### Crystals of two elements: density and minimum optical phonon frequency

Calculations with PET-OMat-S, run in UPET, supplied the density and minimum optical phonon frequency of the 12 crystals of two elements collected in the table below.

```
crystal   structure  density (g/cm³)  min. optical phonon at Γ (cm⁻¹)
Al3Co2        P-3m1              4.8                              194
Ni3Sb    Cu3Au type              9.6                              141
Al3Pd2        P-3m1              6.0                              137
Al3Co          R-3m              4.0                              116
NaGe2     CdI2 type              3.8                              108
Ti3Ga      P6_3/mmc              5.4                               96
SiGe3        P6_3mc              4.5                               53
Th2Pd        I4/mcm             11.8                               37
CdSb2        Pna2_1              5.3                               27
GePb2         I-4m2              7.4                              -25
Fe4P          P-43m              6.2                              -70
V2Se5          Cmmm              4.5                              -92
```

No consistent relation between the minimum optical phonon frequency and the density emerges from these values. At one end of the range stands Th2Pd, whose density of 11.8 g/cm³ is the highest here. At the other end is NaGe2, with 3.8 g/cm³.

The table lists phonon frequencies, and where one of them is negative, it represents an imaginary frequency. That is a sign that this form of the structure is not stable.